## Calculated mean nearest-neighbour distance and surface energy, films with (10-10) faces

I computed mean nearest-neighbour distance and surface energy for 10 films with (10-10) faces with PET-OMat-S, using UPET. The results are in the table.

| crystal | crystal structure | film | mean nearest-neighbour distance (Å) | surface energy (J/m²) |
|---|---|---|---|---|
| CdSn2Te3(10-10) | P-3m1 | 3.9 Å | 2.8724 | 0.258 |
| Hf(10-10) | hcp | 5.5 Å | 2.8673 | 1.983 |
| Ca3Ag3SbAs2(10-10) | P-62m | 18.7 Å | 2.8416 | 0.796 |
| PtTe(10-10) | NiAs type | 7.3 Å | 2.7691 | 0.271 |
| AlSb(10-10) | wurtzite | 11.3 Å | 2.6647 | 0.481 |
| CoTe(10-10) | NiAs type | 10.0 Å | 2.5510 | 0.517 |
| Ta2N(10-10) | CdI2 type | 8.1 Å | 2.1274 | 2.681 |
| YSc2N3(10-10) | P-3m1 | 8.5 Å | 2.1129 | 2.665 |
| Ti2CN(10-10) | P-3m1 | 10.4 Å | 2.1033 | 2.248 |
| RhB(10-10) | NiAs type | 11.6 Å | 2.0741 | 2.221 |

The mean nearest-neighbour distance is largest for CdSn2Te3(10-10), with 2.8724 Å, and smallest for RhB(10-10), with 2.0741 Å. The surface energy and the mean nearest-neighbour distance tend to move in opposite directions here. Compare Hf(10-10) and AlSb(10-10). The surface energy of Hf(10-10) is higher (1.983 J/m² against 0.481 J/m²), but its mean nearest-neighbour distance, 2.8673 Å, is larger than that of AlSb(10-10), 2.6647 Å.